For 8 crystals that contain nitrogen, we calculated density of states near the Fermi level, formation energy and volume per atom with r2SCAN in the unnamed plane-wave code. The results are in the table. Unlike the other columns, the mean atomic mass follows directly from the formula.

| crystal | DOS within 0.2 eV of the Fermi level (states/eV per atom) | formation energy (eV/atom) | mean atomic mass (u) | volume per atom (Å³) |
|---|---|---|---|---|
| TiCoN2 (P3m1) | 0.4 | −0.7947 | 34 | 9.717 |
| TaCr3CN3 (P3m1) | 0.4 | −0.4403 | 49 | 8.870 |
| HfTiNbN3 (I4mm) | 0.3 | −1.6577 | 60 | 10.766 |
| TaNb2N3 (P-6m2) | 0.1 | −1.3359 | 68 | 10.832 |
| TiTa2NbN4 (R3m) | 0.4 | −1.2621 | 70 | 10.388 |
| ZrHf2N (Cmmm) | 0.4 | −1.0467 | 116 | 17.647 |
| Hf2NbN (Cmmm) | 0.5 | −0.8640 | 116 | 16.412 |
| TaWN (P3m1) | 0.6 | −0.3706 | 126 | 12.766 |

Where the volume per atom is larger, the mean atomic mass is usually higher too. ZrHf2N and TaWN break the trend. With 17.647 Å³, the volume per atom of ZrHf2N is larger than the 12.766 Å³ of TaWN. The mean atomic mass of ZrHf2N is lower, though: 116 u against 126 u. The volume per atom is largest for ZrHf2N, with 17.647 Å³, and smallest for TaCr3CN3, with 8.870 Å³.